## Results for point defects in crystals that contain chlorine: gap between filled and empty levels, defect formation energy and maximum atomic spin moment

Below are the gap between filled and empty levels, defect formation energy and maximum atomic spin moment of 7 point defects in crystals that contain chlorine. All values come from calculations with PBE in VASP 6.6.1.

```
crystal	crystal structure	defect	gap between filled and empty levels (eV)	defect formation energy (eV)	max. spin moment of an atom (μB)
K3BrCl2	P-6m2	K vacancy (next to 6 Cl), cell of 23 atoms	0.000	4.616	0.113
Li2MnCl4	I4/mmm	Li-on-Mn antisite, cell of 28 atoms	0.000	-0.745	4.376
Cs2CoNiCl6	P-3m1	Cs interstitial, cell of 31 atoms	0.000	-0.309	2.419
CsCaCl3	Cmmm	Ca vacancy, −1.5% biaxial strain in the (110) plane, cell of 29 atoms	0.000	9.696	0.188
CsK3Cl4	Pm-3m	Cl vacancy (next to 6 K), cell of 31 atoms	0.149	4.386	0.008
Li2BrCl	P4/mmm	Li interstitial, cell of 33 atoms	0.719	2.025	0.034
Rb2TeCl6	Fm-3m	Cl interstitial, cell of 37 atoms	0.811	1.212	0.371
```

The maximum atomic spin moment ranges from 0.008 μB for the Cl vacancy in CsK3Cl4 to 4.376 μB for the Li-on-Mn antisite in Li2MnCl4. On the whole, the defect formation energy and the maximum atomic spin moment move in opposite directions: where the defect formation energy is higher, the maximum atomic spin moment is mostly smaller. An exception can be seen in the Ca vacancy in CsCaCl3 and the Cl vacancy in CsK3Cl4. With a defect formation energy of 9.696 eV against 4.386 eV, the Ca vacancy in CsCaCl3 has the higher defect formation energy, and still its maximum atomic spin moment is larger: 0.188 μB against 0.008 μB for the Cl vacancy in CsK3Cl4. The energies are for neutral defects, where atoms are exchanged with the pure elements.